### A comparison of band gap and effective hole mass for crystals that contain chlorine

The 10 crystals that contain chlorine in the table below are compared by their band gap and effective hole mass, which were computed with VASP at the PBEsol level. The crystal structures used here had already been relaxed with PBE before these calculations were carried out. The mean atomic mass in the table is not a result of the calculations, since it follows directly from the chemical formula.

```
crystal,structure,band gap (eV),mean atomic mass (u),hole mass (mₑ)
Tl3ICl2,P-6m2,1.974,135.2,0.41
Cs2SnPbI5Cl,Pmmm,0.955,126.2,0.11
CsTlBrCl,P4mm,2.888,113.2,0.59
Cs2SnPbI3Cl3,Pmmm,0.974,107.9,0.12
Cs2SnPbICl5,Pmmm,1.114,89.6,0.15
K2ReBr3Cl3,R3m,0.853,67.8,1.91
CsKTeCl6,F-43m,2.621,56.9,2.38
TiBrCl,P4/nmm,0.673,54.4,2.17
BaCaCl2F2,R-3m,3.156,47.7,4.28
SrMgCl4,P4/mmm,3.010,42.3,0.97
```

The mean atomic mass and the effective hole mass appear to be inversely linked, since a higher mean atomic mass generally comes with a smaller effective hole mass in this set. One exception can be seen when comparing CsKTeCl6 with SrMgCl4. Although CsKTeCl6 has the higher mean atomic mass (56.9 u against 42.3 u), its effective hole mass of 2.38 mₑ is larger than that of SrMgCl4, which is 0.97 mₑ.

This is not the only exception, as the values for Tl3ICl2 and Cs2SnPbI3Cl3 show too: at 135.2 u, the mean atomic mass of Tl3ICl2 is higher than the 107.9 u of Cs2SnPbI3Cl3, but the effective hole mass of Tl3ICl2, 0.41 mₑ, is larger than the 0.12 mₑ of Cs2SnPbI3Cl3. The mean effective hole mass of the other crystals is 2.05 mₑ, while the 4 that contain iodine reach a mean of 0.20 mₑ. The two ends of the range of effective hole mass are BaCaCl2F2, with the largest effective hole mass of 4.28 mₑ, and Cs2SnPbI5Cl, with the smallest effective hole mass of 0.11 mₑ.